For this sheet I ran PBE calculations in GPAW 26.7.0 on 7 films with (11-20) faces that contain sulfur. The table gives the resulting surface energy and electron affinity.

\begin{tabular}{lrrrr}
\hline
crystal & crystal structure & film & surface energy (J/m²) & electron affinity (eV) \\
\hline
Li4SeS(11-20) & R-3m & 4.2 Å & 0.41 & 1.926 \\
ZnCd2S3(11-20) & P3m1 & 6.1 Å & 0.36 & 4.050 \\
PbSnS2(11-20) & R-3m & 8.4 Å & 0.15 & 3.421 \\
NaBiS2(11-20) & R-3m & 8.1 Å & 0.34 & 2.971 \\
KYS2(11-20) & R-3m & 4.1 Å & 0.49 & 2.299 \\
Cd3TeSeS(11-20) & P3m1 & 6.6 Å & 0.25 & 4.110 \\
Mg2SeS(11-20) & P3m1 & 4.1 Å & 0.40 & 3.179 \\
\hline
\end{tabular}

In most cases, the crystal with the higher surface energy has the smaller electron affinity. Not every pair follows this. For ZnCd2S3(11-20) the surface energy is 0.36 J/m² and for PbSnS2(11-20) it is 0.15 J/m², so ZnCd2S3(11-20) has the higher surface energy, yet the electron affinity of ZnCd2S3(11-20), 4.050 eV, is larger than that of PbSnS2(11-20), 3.421 eV. I find the highest surface energy for KYS2(11-20) (0.49 J/m²) and the lowest for PbSnS2(11-20) (0.15 J/m²).